**Change in volume per atom and substitution energy computed for zinc-doped crystals that contain carbon**

For this table I ran VASP with r2SCAN on 6 zinc-doped crystals that contain carbon and took their change in volume per atom and substitution energy from the output.

```
crystal  crystal structure                      defect  change in volume (%)  substitution energy (eV)
Cr2AlC            P6_3/mmc  Zn-doped, cell of 32 atoms                   0.0                       0.5
CuCSN               P6_3mc  Zn-doped, cell of 32 atoms                   1.1                       1.5
Nb2AlC            P6_3/mmc  Zn-doped, cell of 32 atoms                   0.0                       0.7
LiBC              P6_3/mmc  Zn-doped, cell of 54 atoms                   3.2                       5.3
V2AlC             P6_3/mmc  Zn-doped, cell of 32 atoms                   0.0                       0.6
SiC                 P6_3mc  Zn-doped, cell of 32 atoms                   1.3                       4.3
```

For the 3 crystals that contain aluminium I get a mean change in volume per atom of 0.0 %, against 1.9 % for all the others. As far as I can see, change in volume per atom and substitution energy tend to rise together here. These are neutral defects, with energies referred to the pure elements for the atoms added or removed.